### Volume per atom, minimum optical phonon frequency, density and maximum zone-centre phonon frequency without LO shift of crystals of space group F-43m

r2SCAN calculations in VASP 6.6.1 give the volume per atom, minimum optical phonon frequency, density and maximum zone-centre phonon frequency without LO shift of the 9 crystals of space group F-43m listed here.

```
crystal,volume per atom (Å³),min. optical phonon at Γ (cm⁻¹),density (g/cm³),"max. phonon at Γ, no LO shift (cm⁻¹)"
GaFe2Pt,13.24,170.9,11.8,224.6
MgTiGaIr,14.92,154.3,9.3,340.9
Si7SnC8,10.98,170.5,3.9,857.2
CsRbPtCl6,29.05,53.2,4.0,333.7
TaNbW2,16.79,160.4,15.9,235.6
MgAl4CdO8,10.01,175.2,4.4,844.1
BaPbSO6,15.41,-32.0,5.7,766.0
HfInFeCo,14.70,174.1,11.5,240.0
Li2CuSb,15.67,127.3,5.3,360.1
```

The density mostly falls as the maximum zone-centre phonon frequency without LO shift rises: a higher maximum zone-centre phonon frequency without LO shift tends to mean a lower density. BaPbSO6 and CsRbPtCl6 run against this: BaPbSO6 has the higher maximum zone-centre phonon frequency without LO shift (766.0 cm⁻¹ against 333.7 cm⁻¹), yet its density is higher (5.7 g/cm³ against 4.0 g/cm³). At 15.9 g/cm³, the density of TaNbW2 is the highest in the table. At 3.9 g/cm³, that of Si7SnC8 is the lowest. The table lists imaginary phonon frequencies as negative numbers, and any such value shows that the structure is unstable in this form.